**Density of states near the Fermi level and Fermi velocity across crystals of two elements**

Below you'll find 14 crystals of two elements with their density of states near the Fermi level and Fermi velocity. These are calculated values. The method was PBE, run in PySCF. The geometries come from an earlier relaxation with r2SCAN. That is not the method behind the values here. The mean atomic mass is simply taken from the composition.

| crystal | structure | DOS within 0.2 eV of the Fermi level (states/eV per atom) | mean Fermi velocity (×10⁵ m/s) | mean atomic mass (u) |
|---|---|---|---|---|
| HfW | R-3m | 1.306 | 4.64 | 181 |
| CuRh | Cmmm | 1.251 | 3.50 | 83 |
| HfRu3 | Cu3Au type | 1.105 | 4.63 | 120 |
| HfW | P4/mmm | 0.993 | 4.84 | 181 |
| TiSb | NiAs type | 0.910 | 2.51 | 85 |
| AgMo | Cmmm | 0.657 | 5.90 | 102 |
| SiSn | rock salt | 0.519 | 12.93 | 73 |
| SiSn | NiAs type | 0.513 | 10.02 | 73 |
| PdSb | NiAs type | 0.470 | 7.56 | 114 |
| SiGe2 | I4/mmm | 0.421 | 11.02 | 58 |
| BP | rock salt | 0.380 | 11.02 | 21 |
| Pt3Sn | Cu3Au type | 0.309 | 3.12 | 176 |
| BP | WC type | 0.300 | 14.36 | 21 |
| LiAl | Fd-3m | 0.180 | 5.70 | 17 |

Crystals with a higher density of states near the Fermi level mostly have a higher mean atomic mass as well. It is a tendency, not a strict rule. Compare CuRh with Pt3Sn. CuRh has the higher density of states near the Fermi level of the two, 1.251 states/eV per atom against 0.309 states/eV per atom. Its mean atomic mass is still lower, 83 u against 176 u. The highest density of states near the Fermi level belongs to HfW (R-3m), with 1.306 states/eV per atom. The lowest belongs to LiAl, with 0.180 states/eV per atom. 3 crystals in the table contain hafnium. Their mean density of states near the Fermi level is 1.135 states/eV per atom, against 0.537 states/eV per atom for the others.